**Calculated maximum atomic spin moments of crystals that contain manganese**

For 12 crystals that contain manganese, the table gives the maximum atomic spin moments as calculated with PBEsol+U. The calculations were run in SIESTA. The calculations start from structures that were relaxed earlier with PBEsol. No calculation is involved in the mean atomic mass, which is obtained from the formula.

```json
[
  {"crystal": "MnNiO3 (R3)", "max. spin moment of an atom (μB)": 3.00, "mean atomic mass (u)": 32.3},
  {"crystal": "K2MnF4 (I4/mmm)", "max. spin moment of an atom (μB)": 4.62, "mean atomic mass (u)": 29.9},
  {"crystal": "MnZnCl2F2 (Cmmm)", "max. spin moment of an atom (μB)": 4.57, "mean atomic mass (u)": 38.2},
  {"crystal": "MnNiO3 (R-3)", "max. spin moment of an atom (μB)": 2.92, "mean atomic mass (u)": 32.3},
  {"crystal": "NaMnO2 (P-1)", "max. spin moment of an atom (μB)": 3.81, "mean atomic mass (u)": 27.5},
  {"crystal": "MnSnO3 (R-3)", "max. spin moment of an atom (μB)": 4.54, "mean atomic mass (u)": 44.3},
  {"crystal": "Ba2MnHgO4 (P4/mmm)", "max. spin moment of an atom (μB)": 2.81, "mean atomic mass (u)": 74.3},
  {"crystal": "BaSrMnWO6 (F-43m)", "max. spin moment of an atom (μB)": 4.48, "mean atomic mass (u)": 56.0},
  {"crystal": "TaMn2AlO6 (Fm-3m)", "max. spin moment of an atom (μB)": 4.76, "mean atomic mass (u)": 41.4},
  {"crystal": "Li2Mn3CoO8 (R3m)", "max. spin moment of an atom (μB)": 3.03, "mean atomic mass (u)": 26.1},
  {"crystal": "LiMnPO4 (Pnma)", "max. spin moment of an atom (μB)": 4.67, "mean atomic mass (u)": 22.4},
  {"crystal": "MnCr2O4 (spinel)", "max. spin moment of an atom (μB)": 4.55, "mean atomic mass (u)": 31.8}
]
```

At 4.76 μB, the maximum atomic spin moment of TaMn2AlO6 is the largest in this set, while Ba2MnHgO4 has the smallest maximum atomic spin moment, 2.81 μB. Knowing the mean atomic mass of a crystal in this set says little about its maximum atomic spin moment. A similar mean atomic mass does not mean a similar maximum atomic spin moment here. The mean atomic mass is 32.3 u for MnNiO3 (R3) and 31.8 u for MnCr2O4, while the maximum atomic spin moment is 3.00 μB and 4.55 μB.